Here we collect 10 films with (110) faces that contain oxygen. For each one the table gives the minimum direct gap and ionisation energy, calculated with HSE06@PBE using GPAW. We did not relax the structures with the same method. They had already been relaxed with PBE.

| crystal | crystal structure | film | minimum direct gap (eV) | ionisation energy (eV) |
|---|---|---|---|---|
| SiO2(110) | – | 12 Å, O at the surface | 5.64 | 9.51 |
| NbBO4(110) | I4_1/amd | 4.4 Å | 4.56 | 9.06 |
| Cd2As2O7(110) | C2/m | 5.6 Å | 3.77 | 8.82 |
| In2Si2O7(110) | C2/m | 15.7 Å | 4.08 | 8.64 |
| HfO2(110) | I4_1/amd | 5.7 Å | 5.42 | 8.00 |
| Y2Si2O7(110) | – | 11 Å, O at the surface | 5.85 | 7.63 |
| CaSeO3(110) | Pnma | 7.8 Å | 5.68 | 7.07 |
| ZrHfO4(110) | I4_1/a | 5.4 Å | 4.77 | 6.67 |
| YNbO4(110) | C2/c | 14.4 Å | 5.62 | 6.66 |
| Cs2HgO2(110) | I4/mmm | 12.8 Å | 3.54 | 4.84 |

The ionisation energy ranges from 4.84 eV for Cs2HgO2(110) up to 9.51 eV for SiO2(110). In this table there is no clear relation between ionisation energy and minimum direct gap. Crystals that contain silicon (3 of them) have a mean ionisation energy of 8.59 eV, whereas the other crystals average 7.30 eV.